**Calculated lattice parameter c, volume per atom and formation energy of crystals of space group Cm that contain phosphorus**

The table lists lattice parameter c, volume per atom and formation energy for 14 crystals of space group Cm that contain phosphorus, calculated with PBE+D3(BJ) in the unnamed code.

```
crystal        c (Å)  volume per atom (Å³)  formation energy (eV/atom)
P4Se5S         9.034                20.612                     -0.0237
SiGe5AsP5      9.020                20.080                     -0.0357
SiGeP2         8.970                19.457                     -0.0741
P2SeS2         8.907                19.404                     -0.0898
P4SeS5         8.819                19.097                     -0.1200
GaB3P2N2      10.116                10.963                     -0.1890
Al2PBr        10.414                25.894                     -0.3775
As3PH16F4     10.330                24.765                     -0.4289
AsPH8F2       10.318                24.064                     -0.4557
Zr2CdHgP3Cl3   6.764                22.564                     -0.7216
AlB5PN5       10.714                11.910                     -0.8819
Ta2NiP3F3      8.717                16.032                     -1.1064
Ta2PdP3F3      9.328                15.960                     -1.1257
Ta2PtP3F3      9.362                16.060                     -1.1651
```

In this table, lattice parameter c and formation energy appear unrelated. The largest lattice parameter c in the table belongs to AlB5PN5 (10.714 Å), the smallest to Zr2CdHgP3Cl3 (6.764 Å).